For 8 crystals of four elements, the table gives the minimum direct gaps as calculated in Quantum ESPRESSO at the rev-vdW-DF2 level. No calculation is needed for the mean atomic mass, since the formula determines it.

| crystal | mean atomic mass (u) | minimum direct gap (eV) |
|---|---|---|
| GeBiSbTe4 (P2/m) | 131 | 0.4 |
| WMo2Te4Se2 (P3m1) | 116 | 0.6 |
| WMoTeSe3 (P-3m1) | 107 | 1.1 |
| Ge4SnTe4S (R3m) | 95 | 0.6 |
| Ge8Te2Se3S3 (Pm) | 73 | 0.4 |
| InPb2PO6 (Pmm2) | 66 | 1.3 |
| AlB3AsN3 (Imm2) | 22 | 2.1 |
| Al2B4P3N3 (Amm2) | 19 | 1.3 |

Averaged over the 5 crystals that contain tellurium, the minimum direct gap is 0.6 eV. For the rest it is 1.6 eV. The mean atomic mass and the minimum direct gap tend to move in opposite directions: a higher mean atomic mass usually comes with a smaller minimum direct gap. The tendency does not hold for WMo2Te4Se2 and Ge8Te2Se3S3. Although WMo2Te4Se2 has a higher mean atomic mass (116 u against 73 u), its minimum direct gap of 0.6 eV is larger than the 0.4 eV of Ge8Te2Se3S3.